### Calculated band gaps across crystals of space group Pm that contain nitrogen

Using rev-vdW-DF2 in CP2K, we calculated the band gaps of 9 crystals of space group Pm that contain nitrogen, and the results are listed below. For the record, PBE was used to relax the crystal structures before these values were calculated. Mean atomic mass needs no calculation of the crystal. It is fixed by the formula.

<table>
<tr><th>crystal</th><th>band gap (eV)</th><th>mean atomic mass (u)</th></tr>
<tr><td>ZnSnN2</td><td>0.000</td><td>53.0</td></tr>
<tr><td>ScAl2InN4</td><td>2.085</td><td>33.7</td></tr>
<tr><td>Ga3BSb4N8</td><td>0.612</td><td>51.2</td></tr>
<tr><td>Ge2SiN4</td><td>2.729</td><td>32.8</td></tr>
<tr><td>Ge2SnN4</td><td>0.927</td><td>45.7</td></tr>
<tr><td>ScAl2GaN4</td><td>2.816</td><td>28.1</td></tr>
<tr><td>SiGe5N8</td><td>2.240</td><td>35.9</td></tr>
<tr><td>ScAl2BN4</td><td>3.060</td><td>20.7</td></tr>
<tr><td>Hf2Ti2CN</td><td>0.000</td><td>79.8</td></tr>
</table>

In most cases, the crystals with a larger band gap show a lower mean atomic mass. Counterexample: SiGe5N8, band gap 2.240 eV, mean atomic mass 35.9 u, against ScAl2InN4, band gap 2.085 eV, mean atomic mass 33.7 u. The band gap is larger for SiGe5N8, the mean atomic mass higher.